Calculated mean nearest-neighbour distance and formation energy for crystals of space group P3m1 that contain lead

The following data cover 9 crystals of space group P3m1 that contain lead. For each, the table gives the mean nearest-neighbour distance and formation energy, calculated with r2SCAN in GPAW 26.7.0.

| crystal | mean nearest-neighbour distance (Å) | formation energy (eV/atom) |
|---|---|---|
| ZnPbS2 | 2.46 | -0.675 |
| CdPbS2 | 2.61 | -0.612 |
| HgPb5Te3S3 | 2.85 | -0.341 |
| HgPbS2 | 2.64 | -0.338 |
| Ta4SnPbC4 | 2.17 | 0.061 |
| GeSnPb2 | 2.75 | 0.187 |
| Ge11Pb5 | 2.58 | 0.213 |
| Zr2Ge3Pb4C3 | 2.51 | 0.566 |
| Ge3Sn2Pb4C3 | 2.50 | 0.816 |

The mean nearest-neighbour distance ranges from 2.17 Å for Ta4SnPbC4 to 2.85 Å for HgPb5Te3S3. No clear connection between the formation energy and the mean nearest-neighbour distance can be seen in these data. The mean nearest-neighbour distance rises at every step along ZnPbS2 2.46 Å, CdPbS2 2.61 Å, HgPbS2 2.64 Å. In this series one element is replaced by the next one down its group, and nothing else changes.